Survey of crystals that contain hafnium: density of states near the Fermi level, density and mean nearest-neighbour distance

This table gives calculated density of states near the Fermi level, density and mean nearest-neighbour distance for 17 crystals that contain hafnium. The method is PBE, and the program is VASP. The mean atomic mass is not a calculated result. It follows directly from the formula.

| crystal | structure | DOS within 0.2 eV of the Fermi level (states/eV per atom) | density (g/cm³) | mean nearest-neighbour distance (Å) | mean atomic mass (u) |
|---|---|---|---|---|---|
| HfCuN2 | P3m1 | 0.88 | 9.4 | 2.0255 | 67.5 |
| HfH2 | fluorite | 0.41 | 11.4 | 2.0435 | 60.2 |
| HfNbO4 | Cmmm | 0.49 | 7.5 | 2.0654 | 55.9 |
| HfV3C4 | C2/m | 0.51 | 8.0 | 2.0760 | 47.4 |
| HfTiVN3 | Imm2 | 0.52 | 8.7 | 2.1250 | 53.2 |
| HfTiNbN3 | I4mm | 0.36 | 9.2 | 2.1461 | 60.2 |
| ZrHfTi2N4 | I-4m2 | 0.41 | 8.0 | 2.1906 | 52.7 |
| Hf5CN4 | C2/m | 0.28 | 13.5 | 2.2542 | 96.0 |
| Sc3HfN4 | Pm-3m | 0.15 | 6.7 | 2.2566 | 46.2 |
| Zr2Hf2CN3 | R-3m | 0.30 | 10.1 | 2.2729 | 74.2 |
| ZrHf2C2N | P3m1 | 0.17 | 10.8 | 2.2962 | 81.0 |
| HfNbAlC | P-3m1 | 0.32 | 8.2 | 2.3912 | 77.6 |
| HfMo2Si2 | I4/mmm | 0.95 | 8.6 | 2.5078 | 85.3 |
| HfNi3 | P6_3/mmc | 0.26 | 11.4 | 2.5246 | 88.6 |
| HfFeGe | P-62m | 0.66 | 11.1 | 2.5538 | 102.3 |
| HfPtSi2 | Pmc2_1 | 0.49 | 10.8 | 2.5632 | 107.4 |
| Zr4Hf3In | Pmm2 | 0.90 | 9.2 | 3.1365 | 126.9 |

- Zr4Hf3In has the largest mean nearest-neighbour distance in the table, 3.1365 Å, and HfCuN2 has the smallest, at 2.0255 Å.
- As a rule, though not without exceptions, a higher mean atomic mass goes with a larger mean nearest-neighbour distance in this table.
- The tendency does not hold for HfCuN2 and Sc3HfN4. The mean atomic mass of HfCuN2 is higher (67.5 u against 46.2 u), but its mean nearest-neighbour distance is smaller (2.0255 Å against 2.2566 Å).